For this exercise we calculated the band gaps of 6 crystals that contain oxygen with HSE06, using the unnamed code, and collected the results in the table. Each crystal structure was first relaxed with PBEsol, and the calculations started from these geometries. The mean atomic mass is included for comparison. It is taken from the formula and does not depend on the calculations.

| crystal | mean atomic mass (u) | band gap (eV) |
|---|---|---|
| ZnSiO3 (Cm) | 28.3 | 2.8 |
| HfSnPb2O6 (Pmm2) | 80.8 | 3.5 |
| CuScO2 (R-3m) | 35.1 | 3.6 |
| SrTiO3 (Amm2) | 36.7 | 3.4 |
| Nb2NiO6 (P-1) | 37.8 | 3.7 |
| Bi2SeO2 (I4/mmm) | 105.8 | 1.2 |

No crystal in the table exceeds Nb2NiO6 in band gap (3.7 eV), and none falls below Bi2SeO2 (1.2 eV). For these crystals, the mean atomic mass and the band gap appear to vary independently of each other.